This page collects calculated Debye temperature, density, volume per atom and bulk modulus for 15 crystals of space group Immm that contain oxygen. The calculations used PET-OMAD-S as implemented in UPET.

```json
[
  {"crystal": "WGe3O8", "elastic Debye temperature (K)": 616.2, "density (g/cm³)": 7.244, "volume per atom (Å³)": 10.12, "bulk modulus (GPa)": 198},
  {"crystal": "SiSn3O8", "elastic Debye temperature (K)": 564.2, "density (g/cm³)": 6.414, "volume per atom (Å³)": 11.05, "bulk modulus (GPa)": 199},
  {"crystal": "WSi3O8", "elastic Debye temperature (K)": 813.0, "density (g/cm³)": 6.242, "volume per atom (Å³)": 8.78, "bulk modulus (GPa)": 276},
  {"crystal": "Sr2CuO3", "elastic Debye temperature (K)": 437.4, "density (g/cm³)": 5.596, "volume per atom (Å³)": 14.18, "bulk modulus (GPa)": 103},
  {"crystal": "Ge3PbO8", "elastic Debye temperature (K)": 495.2, "density (g/cm³)": 7.231, "volume per atom (Å³)": 10.58, "bulk modulus (GPa)": 190},
  {"crystal": "Hf3SiO8", "elastic Debye temperature (K)": 520.6, "density (g/cm³)": 8.562, "volume per atom (Å³)": 11.18, "bulk modulus (GPa)": 222},
  {"crystal": "La3Si2N3O4", "elastic Debye temperature (K)": 549.9, "density (g/cm³)": 6.720, "volume per atom (Å³)": 11.92, "bulk modulus (GPa)": 170},
  {"crystal": "La3Ge2N3O4", "elastic Debye temperature (K)": 553.9, "density (g/cm³)": 7.341, "volume per atom (Å³)": 12.59, "bulk modulus (GPa)": 212},
  {"crystal": "RbO", "elastic Debye temperature (K)": 172.2, "density (g/cm³)": 3.886, "volume per atom (Å³)": 21.68, "bulk modulus (GPa)": 28},
  {"crystal": "SiGe3O8", "elastic Debye temperature (K)": 785.1, "density (g/cm³)": 5.739, "volume per atom (Å³)": 9.02, "bulk modulus (GPa)": 236},
  {"crystal": "Ca2CuO3", "elastic Debye temperature (K)": 564.4, "density (g/cm³)": 4.340, "volume per atom (Å³)": 12.22, "bulk modulus (GPa)": 119},
  {"crystal": "Si3GeO8", "elastic Debye temperature (K)": 1014.8, "density (g/cm³)": 4.782, "volume per atom (Å³)": 8.24, "bulk modulus (GPa)": 268},
  {"crystal": "WSn3O8", "elastic Debye temperature (K)": 453.1, "density (g/cm³)": 7.512, "volume per atom (Å³)": 12.30, "bulk modulus (GPa)": 146},
  {"crystal": "HfSn3O8", "elastic Debye temperature (K)": 438.2, "density (g/cm³)": 7.484, "volume per atom (Å³)": 12.25, "bulk modulus (GPa)": 191},
  {"crystal": "Si3SnO8", "elastic Debye temperature (K)": 858.0, "density (g/cm³)": 5.128, "volume per atom (Å³)": 8.93, "bulk modulus (GPa)": 252}
]
```

At the two ends of the bulk modulus range are WSi3O8, with 276 GPa, and RbO, with 28 GPa. The bulk modulus and the volume per atom tend to move in opposite directions: where the bulk modulus is higher, the volume per atom is usually smaller. Compare La3Ge2N3O4 and Ge3PbO8: the bulk modulus of La3Ge2N3O4 is higher (212 GPa against 190 GPa), while its volume per atom of 12.59 Å³ is larger than the 10.58 Å³ of Ge3PbO8.